The Fermi velocity and density of states near the Fermi level of crystals that contain oxygen

For 9 crystals that contain oxygen, the table gives the Fermi velocity and density of states near the Fermi level as PBE calculations in Elk 10.4.9 yield them. The crystal structures rest on a relaxation with PBEsol, carried out before the present calculations. Unlike the other columns, the mean atomic mass needs no calculation, since the formula fixes it.

```json
[
  {"crystal": "NaLiO2", "structure": "P4/mmm", "mean Fermi velocity (×10⁵ m/s)": 1.182, "mean atomic mass (u)": 15.5, "DOS within 0.2 eV of the Fermi level (states/eV per atom)": 2.0},
  {"crystal": "VO2", "structure": "fluorite", "mean Fermi velocity (×10⁵ m/s)": 1.463, "mean atomic mass (u)": 27.6, "DOS within 0.2 eV of the Fermi level (states/eV per atom)": 0.7},
  {"crystal": "ZnCuO2", "structure": "P3m1", "mean Fermi velocity (×10⁵ m/s)": 2.142, "mean atomic mass (u)": 40.2, "DOS within 0.2 eV of the Fermi level (states/eV per atom)": 0.7},
  {"crystal": "ZnCuO2", "structure": "R-3m", "mean Fermi velocity (×10⁵ m/s)": 2.348, "mean atomic mass (u)": 40.2, "DOS within 0.2 eV of the Fermi level (states/eV per atom)": 0.5},
  {"crystal": "CuSnO2", "structure": "I4mm", "mean Fermi velocity (×10⁵ m/s)": 3.101, "mean atomic mass (u)": 53.6, "DOS within 0.2 eV of the Fermi level (states/eV per atom)": 0.5},
  {"crystal": "Ti2O", "structure": "CdI2 type", "mean Fermi velocity (×10⁵ m/s)": 3.655, "mean atomic mass (u)": 37.2, "DOS within 0.2 eV of the Fermi level (states/eV per atom)": 0.4},
  {"crystal": "CuO", "structure": "rock salt", "mean Fermi velocity (×10⁵ m/s)": 4.691, "mean atomic mass (u)": 39.8, "DOS within 0.2 eV of the Fermi level (states/eV per atom)": 0.7},
  {"crystal": "NaPbO2", "structure": "P4/mmm", "mean Fermi velocity (×10⁵ m/s)": 7.656, "mean atomic mass (u)": 65.5, "DOS within 0.2 eV of the Fermi level (states/eV per atom)": 0.2},
  {"crystal": "Ge2O", "structure": "CdI2 type", "mean Fermi velocity (×10⁵ m/s)": 9.753, "mean atomic mass (u)": 53.8, "DOS within 0.2 eV of the Fermi level (states/eV per atom)": 0.4}
]
```

NaLiO2 has the lowest Fermi velocity of the set and Ge2O the highest, with 1.182 ×10⁵ m/s and 9.753 ×10⁵ m/s. A higher density of states near the Fermi level usually goes with a lower Fermi velocity, although the trend is not strict. CuO and ZnCuO2 (R-3m) run against this trend: CuO has the higher density of states near the Fermi level (0.7 states/eV per atom against 0.5 states/eV per atom), yet its Fermi velocity is higher, 4.691 ×10⁵ m/s against 2.348 ×10⁵ m/s.